Calculated defect formation energy and density of states near the Fermi level of point defects in crystals that contain tungsten

We calculate the defect formation energy and density of states near the Fermi level of 8 point defects in crystals that contain tungsten with PBE, using SIESTA, and collect the values in the table below.

| crystal | crystal structure | defect | defect formation energy (eV) | DOS within 0.4 eV of the Fermi level (states/eV per atom) |
|---|---|---|---|---|
| TaWCN | Pmm2 | N-on-C antisite, cell of 32 atoms | -1.1 | 0.09 |
| WSiGe | I4mm | W vacancy, −1% biaxial strain in the (001) plane, cell of 26 atoms | 2.0 | 0.21 |
| ReWO6 | P4/mmm | O vacancy (next to 2 W), cell of 31 atoms | 4.0 | 0.26 |
| TaWN2 | Imm2 | N vacancy (next to 2 Ta and 4 W), cell of 31 atoms | 1.5 | 0.30 |
| ReW2O9 | Cmmm | O vacancy (site 2 of 4), cell of 23 atoms | 4.1 | 0.32 |
| TiAl6W | C2/m | Ti-on-Al antisite (next to 8 Al, 1 Ti and 3 W), cell of 24 atoms | 0.8 | 0.42 |
| W6MoN7 | Cm | W vacancy (site 3 of 6), cell of 41 atoms | -3.0 | 0.44 |
| TaNb2WC2 | P3m1 | Ta vacancy, cell of 23 atoms | 5.0 | 0.44 |

We find no clear link between the defect formation energy and the density of states near the Fermi level in this set. The defects are neutral, and their energies refer to atoms exchanged with the pure elements.